For 18 lead-doped crystals, VASP 6.6.1 calculations at the PBEsol level give the substitution energy and maximum atomic spin moment shown below.

| crystal | crystal structure | defect | substitution energy (eV) | max. spin moment of an atom (μB) |
|---|---|---|---|---|
| TaAlCo2 | Heusler | Pb-doped, cell of 32 atoms | 2.828 | 0.96 |
| AlGaCl6 | – | Pb-doped, sheet, cell of 32 atoms | 1.672 | 0.21 |
| K3BiO3 | P2_13 | Pb-doped, cell of 28 atoms | 1.522 | 0.19 |
| Sc2AlN3 | Cmc2_1 | Pb-doped, cell of 36 atoms | 6.044 | 0.19 |
| V3Al | Pm-3n | Pb-doped, cell of 32 atoms | 1.185 | 0.00 |
| KNa2BN2 | I4/mmm | Pb-doped, cell of 30 atoms | 2.782 | 0.18 |
| NaBr | rock salt | Pb-doped, cell of 32 atoms | 3.789 | 0.24 |
| GaBN2 | P3m1 | Pb-doped, cell of 48 atoms | 6.258 | 0.27 |
| LiAlO2 | R-3m | Pb-doped, +1% biaxial strain in the (0001) plane, cell of 52 atoms | 9.240 | 0.28 |
| AlInO3 | R3c | Pb-doped, cell of 40 atoms | 2.362 | 0.23 |
| BiFeO3 | R3c | Pb-doped, cell of 30 atoms | 0.652 | 3.60 |
| Mn3Sn | P6_3/mmc | Pb-doped, cell of 24 atoms | 1.277 | 1.69 |
| Sc2GaInO6 | R3 | Pb-doped, cell of 40 atoms | 3.322 | 0.24 |
| ScInSi2O7 | C2 | Pb-doped, cell of 44 atoms | 2.206 | 0.26 |
| LiNbO3 | R-3 | Pb-doped, cell of 40 atoms | 4.080 | 0.32 |
| GaAl3N4 | P-43m | Pb-doped, cell of 32 atoms | 6.284 | 0.13 |
| Al2GaInO6 | Cm | Pb-doped, cell of 40 atoms | 2.936 | 0.22 |
| AlPO4 | C222_1 | Pb-doped, cell of 24 atoms | 6.465 | 0.21 |

The highest substitution energy belongs to Pb-doped LiAlO2 (9.240 eV), the lowest to Pb-doped BiFeO3 (0.652 eV). Sorting by maximum atomic spin moment leaves the substitution energy without a clear pattern. The energies given are for neutral defects and for atoms exchanged with the pure elements.